Here are 10 crystals of two elements with their volume per atom and density. The values were calculated with BLYP+D3(BJ), using VASP 6.6.1.

| crystal | volume per atom (Å³) | density (g/cm³) |
|---|---|---|
| FeI2 (CdI2 type) | 29.81 | 5.7 |
| SnSe (rock salt) | 27.27 | 6.0 |
| CuI (Cmcm) | 24.59 | 6.4 |
| GaSb (I-4m2) | 23.76 | 6.7 |
| HfSi2 (Cmcm) | 15.94 | 8.1 |
| SnO2 (I4_1/amd) | 14.13 | 5.9 |
| FePt (P4/mmm) | 13.78 | 15.1 |
| ZnO (wurtzite) | 12.22 | 5.5 |
| Al2O3 (Amm2) | 10.27 | 3.3 |
| LuH2 (fluorite) | 10.12 | 9.7 |

The volume per atom is largest for FeI2 (29.81 Å³) and smallest for LuH2 (10.12 Å³). The density does not follow the volume per atom in any obvious way in this set. Density is the mean atomic mass divided by the volume per atom. With mass in u and volume in Å³, multiply by 1.6605 to get g/cm³. Although Al2O3 and LuH2 hardly differ in volume per atom (10.27 Å³, 10.12 Å³), they differ clearly in density (3.3 g/cm³, 9.7 g/cm³).